Calculated ionisation energy, minimum direct gap and electron affinity for films that contain arsenic

This table lists the ionisation energy, minimum direct gap and electron affinity of 13 films that contain arsenic, calculated with SCAN in VASP. All calculations start from structures previously relaxed with r2SCAN.

```
crystal           crystal structure    film  ionisation energy (eV)  minimum direct gap (eV)  electron affinity (eV)
ScAsO4(110)                I4_1/amd   4.8 Å                   8.236                    3.902                    4.33
NaBeAs(11-20)              P6_3/mmc   3.8 Å                   4.330                    2.123                    2.31
GaAs(110)               zinc blende   4.0 Å                   5.402                    2.014                    3.64
Al6SbAs3P2(010)                  Cm   6.1 Å                   5.525                    1.419                    4.40
Sr3As4(010)                    Fdd2   4.4 Å                   3.509                    1.348                    2.23
In2AsP(11-20)                   R3m   8.5 Å                   5.264                    1.296                    3.97
In3SbAs2(100)                 I-4m2   4.4 Å                   4.949                    1.195                    3.75
Al4Sb3As(11-20)                 R3m  10.7 Å                   5.139                    1.174                    4.36
AlGa2As2P(010)                   Cm   5.9 Å                   5.488                    0.983                    4.91
Al4GaAsP4(11-20)                R3m   5.8 Å                   5.724                    0.698                    5.06
Al3Ga2As5(11-20)                R3m   6.0 Å                   5.469                    0.684                    4.92
Al2BAsP2(100)                  Imm2   5.5 Å                   5.589                    0.585                    5.18
ZnSnAs2(110)                  I-42d  10.3 Å                   5.039                    0.565                    4.58
```

The minimum direct gap and the electron affinity broadly move in opposite directions: where the minimum direct gap is larger, the electron affinity is usually smaller. One case that departs from this is ScAsO4(110), whose minimum direct gap of 3.902 eV exceeds the 1.348 eV of Sr3As4(010), while its electron affinity of 4.33 eV is larger than the 2.23 eV of Sr3As4(010). The mean electron affinity is 4.80 eV for the 6 crystals that contain aluminium and 3.54 eV for the rest of the table.